Using UPET 0.3.1 with PET-MAD-S 1.6, we obtained the elastic constant C12, volume per atom and shear modulus of 18 crystals that contain nitrogen, listed below. The mean atomic mass is set by the formula, not by the calculations.

<table>
<tr><th>crystal</th><th>structure</th><th>C12 (GPa)</th><th>mean atomic mass (u)</th><th>volume per atom (Å³)</th><th>shear modulus (GPa)</th></tr>
<tr><td>ZrGe2N4</td><td>R3m</td><td>160</td><td>42</td><td>11.3</td><td>85.69</td></tr>
<tr><td>ScGaAsN</td><td>P3m1</td><td>79</td><td>51</td><td>18.2</td><td>41.00</td></tr>
<tr><td>Nb3VC2N2</td><td>P-6m2</td><td>228</td><td>48</td><td>12.3</td><td>85.66</td></tr>
<tr><td>ZrMoCN</td><td>P-3m1</td><td>109</td><td>53</td><td>11.8</td><td>153.92</td></tr>
<tr><td>CsWN2F</td><td>P4/mmm</td><td>106</td><td>73</td><td>14.4</td><td>113.28</td></tr>
<tr><td>Al4P3N</td><td>P-43m</td><td>76</td><td>27</td><td>17.5</td><td>62.27</td></tr>
<tr><td>Al2Ga4As3N3</td><td>P3m1</td><td>54</td><td>50</td><td>16.3</td><td>54.59</td></tr>
<tr><td>AlGa4InN6</td><td>P3m1</td><td>122</td><td>42</td><td>11.9</td><td>97.59</td></tr>
<tr><td>Hf2NbVN4</td><td>P-6m2</td><td>164</td><td>70</td><td>10.5</td><td>183.12</td></tr>
<tr><td>Ga6SbAs3N2</td><td>P3m1</td><td>65</td><td>66</td><td>19.7</td><td>33.88</td></tr>
<tr><td>Hf4CN2</td><td>I-4m2</td><td>75</td><td>108</td><td>13.5</td><td>146.84</td></tr>
<tr><td>GaIn2Sb2N</td><td>P3m1</td><td>41</td><td>93</td><td>25.9</td><td>21.78</td></tr>
<tr><td>Sc4AlN5</td><td>R-3m</td><td>110</td><td>28</td><td>10.6</td><td>164.36</td></tr>
<tr><td>LaY4N5</td><td>R-3m</td><td>74</td><td>56</td><td>15.4</td><td>108.39</td></tr>
<tr><td>Al2Ga3InN6</td><td>P31m</td><td>125</td><td>38</td><td>11.6</td><td>106.44</td></tr>
<tr><td>ScAl2GaN4</td><td>P3m1</td><td>117</td><td>28</td><td>11.6</td><td>78.65</td></tr>
<tr><td>Sc4InN5</td><td>I4/m</td><td>100</td><td>36</td><td>11.6</td><td>140.60</td></tr>
<tr><td>Al2Ga3BiN6</td><td>P3m1</td><td>114</td><td>46</td><td>12.3</td><td>46.14</td></tr>
</table>

Crystals with a higher elastic constant C12 tend to have a smaller volume per atom. An exception appears for Nb3VC2N2 and Sc4AlN5, where Nb3VC2N2 has the higher elastic constant C12 (228 GPa against 110 GPa) but a larger volume per atom (12.3 Å³ against 10.6 Å³). For the 3 crystals that contain arsenic, the elastic constant C12 averages 66 GPa. The other crystals average 115 GPa. The elastic constant C12 ranges from 41 GPa for GaIn2Sb2N to 228 GPa for Nb3VC2N2.